## Crystals of three elements: calculated density and mean nearest-neighbour distance

This table gives the density and mean nearest-neighbour distance for 15 crystals of three elements. The values come from calculations with PBE+rVV10L, done in VASP 6.6.1. The mean atomic mass is not a result of the calculations. It follows from the formula.

| crystal | structure | density (g/cm³) | mean atomic mass (u) | mean nearest-neighbour distance (Å) |
|---|---|---|---|---|
| SnSiO4 | F-43m | 2.575 | 35.1 | 1.67 |
| LiNbO3 | R-3c | 4.476 | 29.6 | 1.98 |
| LuNbO4 | P-4m2 | 8.082 | 55.3 | 2.08 |
| Zr2HfN3 | P-3m1 | 9.368 | 67.2 | 2.27 |
| NaInO | P4/mmm | 4.976 | 51.3 | 2.30 |
| SiPbP2 | R3m | 4.672 | 74.3 | 2.36 |
| PtTeO | P3m1 | 11.303 | 112.9 | 2.43 |
| Zn2AsBr | R3m | 4.571 | 71.4 | 2.46 |
| Mo2Te3Se | P3m1 | 7.467 | 108.9 | 2.67 |
| Zr2SiAs | Pmn2_1 | 6.450 | 71.4 | 2.69 |
| GaIn2Sb3 | Imm2 | 5.474 | 110.8 | 2.74 |
| Sn2SeS | Pmm2 | 5.545 | 87.1 | 2.87 |
| TiSn2Te6 | P-3m1 | 6.458 | 116.8 | 2.92 |
| BiSbTe3 | R3m | 7.036 | 142.7 | 3.08 |
| Sr5AlHg4 | P4/mmm | 6.742 | 126.7 | 3.43 |

As a tendency, the mean nearest-neighbour distance is larger in crystals whose mean atomic mass is higher. This does not hold for every pair. PtTeO and Zr2SiAs go against this tendency. The mean atomic mass of PtTeO is higher, 112.9 u against 71.4 u. Yet its mean nearest-neighbour distance is smaller, 2.43 Å against 2.69 Å. The mean nearest-neighbour distance of Sr5AlHg4 is 3.43 Å, the largest in the table. The mean nearest-neighbour distance of SnSiO4 is 1.67 Å, the smallest.